Take 13 crystals that contain phosphorus. Their band gaps were worked out with PBE+SOC in GPAW, and that is what the table shows. All crystal structures had been relaxed with PBE before these calculations were run. The mean atomic mass is just the formula worked out, not something the calculations produce.

```
crystal       structure  mean atomic mass (u)  band gap (eV)
AlGaPN               Pm                 35.42          0.000
Ta2AsP             Imm2                116.95          0.000
Ga3AsP2            Imm2                 57.67          1.046
Ga4As3P           I-42m                 66.83          0.461
Al2PN              P3m1                 24.74          0.000
Al4SbAsP2         P-42m                 45.82          0.451
GaAlP2           Pmc2_1                 39.66          1.453
In4SbAsP2         P-42m                 89.74          0.000
Ga2AsP            P-4m2                 61.34          0.785
Ga2PN              P3m1                 46.11          0.000
Ga3As2P            P3m1                 65.00          0.434
GaInSbP             R3m                 84.32          0.000
Al2In2SbAs2P         Pm                 73.27          0.228
```

The mean band gap is 0.000 eV for the 3 crystals that contain nitrogen and 0.486 eV for all the rest. As far as this table goes, the mean atomic mass and the band gap have no clear connection. Calculations like these can't show whether every one of these crystals can be made, and some are known only on paper.